### Calculated transverse speed of sound, density, elastic constant C11 and shear modulus across crystals of two elements

The table lists the transverse speed of sound, density, elastic constant C11 and shear modulus of 9 crystals of two elements, which we calculate with PET-OMat-S in UPET 0.3.1.

```
crystal   structure  transverse speed of sound (km/s)  density (g/cm³)  C11 (GPa)  shear modulus (GPa)
Ru3W     Cu3Au type                             3.321            14.08     419.58                  155
Co7W          Fm-3m                             3.086            10.94     262.92                  104
PdRh3    Cu3Au type                             2.935            12.02     316.25                  104
Sn3N4         Fd-3m                             3.628             7.17     237.80                   94
CoSi2      fluorite                             4.015             4.97     254.06                   80
MnPt3    Cu3Au type                             2.052            17.61     254.72                   74
Cu3Pt    Cu3Au type                             2.240            12.47     220.16                   63
VFe       CsCl type                             2.709             7.44     252.66                   55
Li3In         Fm-3m                             2.150             3.09      33.03                   14
```

Where the elastic constant C11 is higher, the shear modulus is usually higher too. An exception is MnPt3, whose elastic constant C11 of 254.72 GPa is higher than that of Sn3N4 (237.80 GPa), while its shear modulus, 74 GPa, is lower than that of Sn3N4, 94 GPa. Ru3W shows the highest elastic constant C11 in the table (419.58 GPa), while Li3In shows the lowest (33.03 GPa).